The net spin moment per atom, band gap on the k-point mesh and formation energy of crystals of space group C2/c

For 10 crystals of space group C2/c we list here the net spin moment per atom, band gap on the k-point mesh and formation energy, which were obtained from calculations with PBE+U, carried out in VASP 6.6.1. Gaps under 0.1 eV are given as zero.

```
crystal     net moment per atom (μB)  gap on the k-point mesh (eV)  formation energy (eV/atom)
NiHgAs2O7                       0.18                           1.8                      −1.395
LiMnAgO2                        0.00                           0.8                      −1.414
SrMn2Al2O7                      0.67                           0.8                      −2.726
TlNiAsO4                        0.00                           3.3                      −1.470
BaCrInF7                        0.00                           1.9                      −3.262
Eu2InPd2                        2.86                           0.0                      −0.679
CaMnGeO5                        0.38                           0.6                      −2.399
Na2FeSe2O8                      0.00                           2.2                      −1.558
K2Mn2CoO4                       0.00                           1.2                      −1.669
CoRhF5                          0.43                           0.8                      −2.021
```

Grouping the crystals shows a mean net spin moment per atom of 0.18 μB for the 7 that contain oxygen, set against 1.10 μB for all the others. Comparing the net spin moment per atom with the band gap on the k-point mesh, one finds that a larger net spin moment per atom goes with a smaller band gap on the k-point mesh in most of the table. Compare NiHgAs2O7 and LiMnAgO2. Although the net spin moment per atom of NiHgAs2O7 is larger (0.18 μB against 0.00 μB), its band gap on the k-point mesh (1.8 eV) is larger than the 0.8 eV of LiMnAgO2. The comparison of SrMn2Al2O7 with CaMnGeO5 also runs against the trend. With a net spin moment per atom of 0.67 μB, SrMn2Al2O7 exceeds the 0.38 μB of CaMnGeO5 and thus has the larger net spin moment per atom, but its band gap on the k-point mesh (0.8 eV) is larger than the value of 0.6 eV obtained for CaMnGeO5.